# Table of calculated band gaps for crystals of space group Cm

Calculations with VASP 6.6.1 at the revTPSS level yielded the band gaps reported below for 12 crystals of space group Cm. The crystal structures used in these calculations had previously been relaxed at the PBEsol level. The mean atomic mass requires no calculation, as it is fixed by the chemical formula.

| crystal | mean atomic mass (u) | band gap (eV) |
|---|---|---|
| Sc2Al3BN6 | 22.14 | 1.87 |
| YSc2Al3N6 | 28.65 | 2.61 |
| TiCrCN | 31.47 | 0.00 |
| GaIn2B3N6 | 34.65 | 1.41 |
| In2SiGeO7 | 40.21 | 2.63 |
| Sc3GaIn2N6 | 43.19 | 1.61 |
| Al5SbAs4 | 55.64 | 1.08 |
| AlGaInSbN2 | 60.22 | 0.00 |
| Al3InAs4 | 61.93 | 1.34 |
| HfCrCN | 64.13 | 0.00 |
| TaNbO3 | 64.37 | 0.00 |
| In5SbAs4 | 99.55 | 0.00 |

A smaller band gap is mostly found in crystals whose mean atomic mass is higher. For Al3InAs4 and TiCrCN the tendency does not hold. With 61.93 u, the mean atomic mass of Al3InAs4 is higher than the 31.47 u of TiCrCN, yet its band gap, 1.34 eV, is larger than 0.00 eV.